Let us work through a set of 10 crystals that contain rubidium. Their minimum direct gap, mean nearest-neighbour distance and density were calculated with VASP 6.6.1 at the PBEsol level and are listed below. The mean atomic mass listed here follows from the formula and does not depend on the calculations.

<table>
<tr><th>crystal</th><th>structure</th><th>minimum direct gap (eV)</th><th>mean nearest-neighbour distance (Å)</th><th>density (g/cm³)</th><th>mean atomic mass (u)</th></tr>
<tr><td>RbSeCF3</td><td>P2_1/c</td><td>3.7</td><td>1.733</td><td>3.0</td><td>38.91</td></tr>
<tr><td>CsRbNaYCl6</td><td>F-43m</td><td>5.1</td><td>2.840</td><td>3.0</td><td>54.30</td></tr>
<tr><td>CsRbTiCl6</td><td>F-43m</td><td>2.2</td><td>2.609</td><td>3.1</td><td>53.22</td></tr>
<tr><td>Rb2ScAgCl6</td><td>P4/mmm</td><td>2.2</td><td>2.696</td><td>3.3</td><td>53.65</td></tr>
<tr><td>Rb2Ti2Cu2PN3</td><td>Fmm2</td><td>1.0</td><td>2.193</td><td>4.2</td><td>46.68</td></tr>
<tr><td>RbSn2N3O12</td><td>R-3</td><td>2.6</td><td>1.534</td><td>4.6</td><td>30.94</td></tr>
<tr><td>RbAgO</td><td>I4/mmm</td><td>1.5</td><td>2.291</td><td>4.9</td><td>69.78</td></tr>
<tr><td>CsRbPb2Br6</td><td>Pmn2_1</td><td>2.8</td><td>3.076</td><td>5.2</td><td>111.22</td></tr>
<tr><td>Rb2PtSe2</td><td>Immm</td><td>1.5</td><td>2.868</td><td>6.1</td><td>104.79</td></tr>
<tr><td>RbPb2I5</td><td>I4/mcm</td><td>1.9</td><td>3.247</td><td>6.2</td><td>141.80</td></tr>
</table>

The largest mean nearest-neighbour distance in the table belongs to RbPb2I5 (3.247 Å). The smallest belongs to RbSn2N3O12 (1.534 Å). In most rows, the mean nearest-neighbour distance is larger when the mean atomic mass is higher. This is a tendency rather than a strict rule. Compare RbAgO and Rb2ScAgCl6. RbAgO has the higher mean atomic mass, 69.78 u against 53.65 u. But its mean nearest-neighbour distance, 2.291 Å, is smaller than the 2.696 Å of Rb2ScAgCl6.